For each of 7 crystals that contain antimony, the Grüneisen parameter and maximum zone-centre phonon frequency without LO shift were calculated with LDA using VASP 6.6.1 and are given in the table below.

```
crystal     structure  Grüneisen parameter at 300 K  max. phonon at Γ, no LO shift (cm⁻¹)
MgPtSb   half-Heusler                         1.805                                244.41
MgAgSb   half-Heusler                         1.825                                185.24
Na3Sb           Fm-3m                         1.986                                174.47
Li3Sb           Fm-3m                         1.546                                352.06
MgNiSb   half-Heusler                         1.702                                263.41
Li2PdSb         F-43m                         1.738                                373.64
AlSb      zinc blende                         0.486                                316.07
```

The Grüneisen parameter and the maximum zone-centre phonon frequency without LO shift tend to move in opposite directions. Where the Grüneisen parameter is larger, the maximum zone-centre phonon frequency without LO shift is mostly lower. Li2PdSb departs from the tendency relative to AlSb: a larger Grüneisen parameter (1.738 against 0.486) with a higher maximum zone-centre phonon frequency without LO shift (373.64 cm⁻¹ against 316.07 cm⁻¹). Na3Sb has the largest Grüneisen parameter in the table, 1.986, and AlSb the smallest, 0.486.